## Formation energy and mean nearest-neighbour distance across crystals of three elements

Below you'll find formation energy and mean nearest-neighbour distance for 13 crystals of three elements. These are calculated values (PBE, run in Quantum ESPRESSO 7.5).

<table>
<tr><th>crystal</th><th>structure</th><th>formation energy (eV/atom)</th><th>mean nearest-neighbour distance (Å)</th></tr>
<tr><td>MgZnO2</td><td>C2/m</td><td>−1.9833</td><td>2.1336</td></tr>
<tr><td>Y3GaN4</td><td>P-43m</td><td>−1.0892</td><td>2.1396</td></tr>
<tr><td>Hf4AlC3</td><td>P6_3/mmc</td><td>−0.8796</td><td>2.3582</td></tr>
<tr><td>HfCrN2</td><td>P-3m1</td><td>−0.8675</td><td>2.1762</td></tr>
<tr><td>NbMoN2</td><td>P6_3/mmc</td><td>−0.7364</td><td>2.1795</td></tr>
<tr><td>Co7AgO8</td><td>R-3m</td><td>−0.5422</td><td>2.0207</td></tr>
<tr><td>Ta4WC5</td><td>I4/m</td><td>−0.4773</td><td>2.2096</td></tr>
<tr><td>In3SbAs2</td><td>I-4m2</td><td>−0.1753</td><td>2.7271</td></tr>
<tr><td>NbAlC2</td><td>R-3m</td><td>−0.0805</td><td>2.1875</td></tr>
<tr><td>TaGaB4</td><td>Pmmm</td><td>0.0031</td><td>2.0072</td></tr>
<tr><td>SiGeSn2</td><td>C2/m</td><td>0.0992</td><td>2.5546</td></tr>
<tr><td>MoBiN3</td><td>P4mm</td><td>0.1838</td><td>1.9849</td></tr>
<tr><td>SiSn2C</td><td>P3m1</td><td>0.6886</td><td>2.3346</td></tr>
</table>

In this set, knowing the formation energy doesn't tell you much about the mean nearest-neighbour distance. The highest formation energy here belongs to SiSn2C, at 0.6886 eV/atom. The lowest formation energy belongs to MgZnO2, at −1.9833 eV/atom.